Elastic constant C33, elastic constant C13 and formation energy of crystals that contain gallium

The table lists the elastic constant C33, elastic constant C13 and formation energy of 6 crystals that contain gallium, all calculated with LDA in SIESTA.

\begin{tabular}{lrrr}
\hline
crystal & C33 (GPa) & C13 (GPa) & formation energy (eV/atom) \\
\hline
GaSbAs2 (P3m1) & 54.19 & 20 & 0.055 \\
GaInSe2 (P6\_3mc) & 55.13 & 18 & -0.505 \\
ScGaSb2 (P3m1) & 90.46 & 40 & -0.195 \\
Ga2InSb3 (P3m1) & 95.31 & 31 & -0.089 \\
AlGaSe3 (R32) & 138.04 & 47 & -0.677 \\
YSc2GaN4 (P4/mmm) & 395.12 & 123 & -1.904 \\
\hline
\end{tabular}

Crystals with a higher elastic constant C33 tend to have a lower formation energy, though not in every case. The trend fails for Ga2InSb3 and GaInSe2. Ga2InSb3 leads in elastic constant C33, 95.31 GPa to 55.13 GPa, and yet its formation energy of -0.089 eV/atom is higher than the -0.505 eV/atom of GaInSe2.

The mean formation energy is -0.076 eV/atom for the 3 crystals that contain antimony and -1.029 eV/atom for all the others. The highest formation energy belongs to GaSbAs2, at 0.055 eV/atom, and the lowest formation energy to YSc2GaN4, at -1.904 eV/atom.